## Calculated band gap and mean nearest-neighbour distance of crystals that contain gallium

For 18 crystals that contain gallium I ran HSE06 calculations in VASP. The table shows the resulting band gap and mean nearest-neighbour distance.

\begin{tabular}{lrrr}
\hline
crystal & structure & band gap (eV) & mean nearest-neighbour distance (Å) \\
\hline
ScGaAg2S4 & I-42m & 2.536 & 2.381 \\
GaSiCN & P3m1 & 4.173 & 1.850 \\
Sc3Al4GaN8 & Cm & 4.475 & 1.930 \\
Al2GaAs3 & Imm2 & 2.108 & 2.457 \\
KGaTe2 & I-42d & 2.183 & 2.847 \\
Ga2TeSe2 & I4\_1md & 2.659 & 2.456 \\
AlGa3In6P10 & C2 & 1.853 & 2.464 \\
Zn2GaAgS4 & I-4 & 2.426 & 2.341 \\
Ga2S3 & Cc & 3.013 & 2.245 \\
GaInAs2 & P4/mmm & 0.000 & 2.760 \\
TaNbGa2O8 & P2 & 4.885 & 1.921 \\
GaInAsP & P222\_1 & 1.214 & 2.460 \\
LaGaAu2O4 & C2/m & 2.066 & 2.024 \\
Ga4SbAs3 & Pm & 0.512 & 2.479 \\
GaO & Immm & 3.011 & 1.947 \\
GaInCdSiAs4 & I-4 & 1.140 & 2.445 \\
Zn2GaAgSe4 & I-42m & 1.804 & 2.460 \\
AlGaAg2S4 & I-42m & 2.238 & 2.348 \\
\hline
\end{tabular}

The mean nearest-neighbour distance ranges from 1.850 Å for GaSiCN up to 2.847 Å for KGaTe2. In general, the band gap goes down as the mean nearest-neighbour distance goes up. Where the mean nearest-neighbour distance is larger, the band gap tends to be smaller. One case that doesn't fit is KGaTe2 compared with GaInCdSiAs4. The mean nearest-neighbour distance of KGaTe2 is 2.847 Å and that of GaInCdSiAs4 is 2.445 Å, but the band gap of KGaTe2 (2.183 eV) is larger than the 1.140 eV of GaInCdSiAs4. With a mean nearest-neighbour distance of 2.456 Å for Ga2TeSe2 and 2.479 Å for Ga4SbAs3, the two are close, yet the band gap comes out at 2.659 eV and 0.512 eV.